The table lists the longitudinal speed of sound, Young's modulus and effective electron mass of 9 crystals that contain germanium. All values were calculated with r2SCAN in VASP.

| crystal | longitudinal speed of sound (km/s) | Young's modulus (GPa) | electron mass (mₑ) |
|---|---|---|---|
| GeSe2 (I-42d) | 2.8 | 31.20 | 0.7 |
| CsGeI2Br (P4/mmm) | 3.0 | 33.23 | 0.1 |
| GeSnS4 (P222_1) | 3.3 | 30.22 | 0.5 |
| GeO2 (P3_221) | 4.3 | 65.23 | 0.4 |
| Cd2SiGeP4 (I-4) | 5.6 | 104.92 | 0.3 |
| SiGe (wurtzite) | 6.6 | 152.94 | 0.3 |
| Nb4Co4SiGe3 (P-43m) | 6.7 | 281.65 | 0.3 |
| Si3GeC2 (Cmc2_1) | 9.4 | 306.32 | 0.3 |
| GeSiC2 (P-4m2) | 9.9 | 419.23 | 0.3 |

The Young's modulus is highest for GeSiC2, with 419.23 GPa. It is lowest for GeSnS4, with 30.22 GPa. The longitudinal speed of sound and the Young's modulus tend to rise together. Where the longitudinal speed of sound is higher, the Young's modulus is mostly higher too. The tendency fails for GeSnS4 and GeSe2. Of the two, GeSnS4 has the higher longitudinal speed of sound, with 3.3 km/s against 2.8 km/s. But the Young's modulus of GeSnS4 is lower: 30.22 GPa against 31.20 GPa. The Young's modulus averages 253.01 GPa over the 5 crystals that contain silicon. Over the rest it averages 39.97 GPa.